# Isotopically pure lattice thermal conductivity at 300 K and transverse speed of sound of crystals of space group P3m1 that contain tellurium

For 11 crystals of space group P3m1 that contain tellurium, the isotopically pure lattice thermal conductivity at 300 K and transverse speed of sound were calculated with PET-OMAD-S using UPET 0.3.1, and the results are collected in the table below.

\begin{tabular}{lrr}
\hline
crystal & lattice thermal conductivity at 300 K, single isotopes (W/(m K)) & transverse speed of sound (km/s) \\
\hline
MgZn2Te3 & 10.6 & 1.892 \\
Zn6Te3Se2S & 7.3 & 2.160 \\
MgCd2Te3 & 5.0 & 1.515 \\
Mg2Zn2TeS3 & 4.9 & 2.374 \\
ZnCdTe2 & 3.6 & 1.728 \\
Zn2Cd2TeS3 & 2.7 & 1.913 \\
Cd6Te3Se2S & 2.7 & 1.576 \\
Cd2HgTe3 & 1.4 & 1.358 \\
HgCdTe2 & 1.3 & 1.306 \\
MgHgTe2 & 1.2 & 1.351 \\
HgZnTe2 & 1.2 & 1.507 \\
\hline
\end{tabular}

On balance, a higher transverse speed of sound goes with a higher isotopically pure lattice thermal conductivity at 300 K in this set. Zn2Cd2TeS3 and MgCd2Te3 illustrate an exception: the transverse speed of sound of Zn2Cd2TeS3 (1.913 km/s) is higher than that of MgCd2Te3 (1.515 km/s), but the isotopically pure lattice thermal conductivity at 300 K of Zn2Cd2TeS3 (2.7 W/(m K)) is lower than that of MgCd2Te3 (5.0 W/(m K)). Whether every one of these crystals can actually be made is not something these calculations show. Some are known only on paper.